## Values of density of states near the Fermi level, work function and mean nearest-neighbour distance calculated for films with (110) faces

The density of states near the Fermi level, work function and mean nearest-neighbour distance reported here for 12 films with (110) faces are calculated values. They were obtained with VASP, using PBEsol.

```json
[
  {"crystal": "MnNiSb(110)", "crystal structure": "half-Heusler", "film": "6.2 Å", "DOS within 0.2 eV of the Fermi level (states/eV per atom)": 0.39, "work function (eV)": 4.5, "mean nearest-neighbour distance (Å)": 2.4710},
  {"crystal": "YCdPt(110)", "crystal structure": "–", "film": "8 Å, Cd at the surface", "DOS within 0.2 eV of the Fermi level (states/eV per atom)": 0.64, "work function (eV)": 3.9, "mean nearest-neighbour distance (Å)": 2.8490},
  {"crystal": "Rh(110)", "crystal structure": "–", "film": "13 Å, Rh at the surface", "DOS within 0.2 eV of the Fermi level (states/eV per atom)": 1.48, "work function (eV)": 4.8, "mean nearest-neighbour distance (Å)": 2.6127},
  {"crystal": "NbSb2(110)", "crystal structure": "C2/m", "film": "6.7 Å", "DOS within 0.2 eV of the Fermi level (states/eV per atom)": 0.56, "work function (eV)": 4.7, "mean nearest-neighbour distance (Å)": 2.8129},
  {"crystal": "W(110)", "crystal structure": "–", "film": "9 Å, W at the surface", "DOS within 0.2 eV of the Fermi level (states/eV per atom)": 0.71, "work function (eV)": 4.9, "mean nearest-neighbour distance (Å)": 2.6739},
  {"crystal": "Hf2Ni3Si4(110)", "crystal structure": "Cmce", "film": "7.2 Å", "DOS within 0.2 eV of the Fermi level (states/eV per atom)": 0.49, "work function (eV)": 4.5, "mean nearest-neighbour distance (Å)": 2.3579},
  {"crystal": "Ta(110)", "crystal structure": "bcc", "film": "18.6 Å", "DOS within 0.2 eV of the Fermi level (states/eV per atom)": 1.30, "work function (eV)": 4.8, "mean nearest-neighbour distance (Å)": 2.8012},
  {"crystal": "CaMgTa2N4(110)", "crystal structure": "–", "film": "9 Å, Ca at the surface", "DOS within 0.2 eV of the Fermi level (states/eV per atom)": 0.34, "work function (eV)": 2.1, "mean nearest-neighbour distance (Å)": 2.1152},
  {"crystal": "Fe2Ni(110)", "crystal structure": "I4/mmm", "film": "6.9 Å", "DOS within 0.2 eV of the Fermi level (states/eV per atom)": 1.09, "work function (eV)": 4.6, "mean nearest-neighbour distance (Å)": 2.4205},
  {"crystal": "YAl(110)", "crystal structure": "CsCl type", "film": "12.6 Å", "DOS within 0.2 eV of the Fermi level (states/eV per atom)": 0.52, "work function (eV)": 3.5, "mean nearest-neighbour distance (Å)": 3.0726},
  {"crystal": "CoNi2Cu2(110)", "crystal structure": "I4/mmm", "film": "5.3 Å", "DOS within 0.2 eV of the Fermi level (states/eV per atom)": 1.14, "work function (eV)": 4.9, "mean nearest-neighbour distance (Å)": 2.4239},
  {"crystal": "TiRu2W(110)", "crystal structure": "P4/mmm", "film": "6.3 Å", "DOS within 0.2 eV of the Fermi level (states/eV per atom)": 0.74, "work function (eV)": 4.6, "mean nearest-neighbour distance (Å)": 2.5956}
]
```

The density of states near the Fermi level is highest for Rh(110) (1.48 states/eV per atom) and lowest for CaMgTa2N4(110) (0.34 states/eV per atom). In general, a higher density of states near the Fermi level is accompanied by a larger work function. This trend is not followed by Rh(110) and W(110). For Rh(110), the density of states near the Fermi level is 1.48 states/eV per atom and the work function is 4.8 eV, while for W(110) they are 0.71 states/eV per atom and 4.9 eV. Thus the density of states near the Fermi level of Rh(110) is higher, but its work function is smaller.